The table lists the Debye temperature, longitudinal speed of sound and density of 15 crystals of space group P2/m, calculated with PET-MAD-S 1.6 in UPET 0.3.1. Mean atomic masses were computed from the formula of each crystal and are not results of the calculations.

```
crystal     elastic Debye temperature (K)  longitudinal speed of sound (km/s)  density (g/cm³)  mean atomic mass (u)
Na2LiAs3S6                          403.7                                5.61             3.58                    39
LaLuF6                              296.0                                4.44             5.65                    53
V6CN5                               724.2                                8.45             6.18                    32
Ta2NbWSe8                           309.4                                4.04             7.94                   106
Nb6CN5                              517.5                                7.00             8.08                    53
HfTi2NbN4                           595.9                                7.03             8.48                    53
ZrNbMo2                             312.5                                4.95             8.82                    94
ZrHfTiRuN4                          554.8                                6.70             9.22                    59
NbMo5                               397.5                                5.43             9.85                    95
ZrHfRu2N4                           580.0                                6.85            10.37                    66
Hf2TiN2                             445.3                                5.49            11.04                    87
ZrHf5N6                             468.8                                5.63            12.61                    89
Ta6CN5                              372.9                                5.05            14.94                    97
Au2PdPt                             188.3                                3.44            17.74                   174
ReW3                                315.1                                4.46            19.63                   184
```

For most pairs of crystals in the table, the one with the higher longitudinal speed of sound also has the higher Debye temperature. One deviation concerns Na2LiAs3S6 and Hf2TiN2: with 5.61 km/s against 5.49 km/s, Na2LiAs3S6 has the higher longitudinal speed of sound, yet its Debye temperature, 403.7 K, is lower than the 445.3 K of Hf2TiN2. Along V6CN5 724.2 K, Nb6CN5 517.5 K, Ta6CN5 372.9 K, where only one element changes, going down its group, the Debye temperature decreases monotonically. Of the crystals in the table, V6CN5 has the highest Debye temperature (724.2 K) and Au2PdPt the lowest Debye temperature (188.3 K).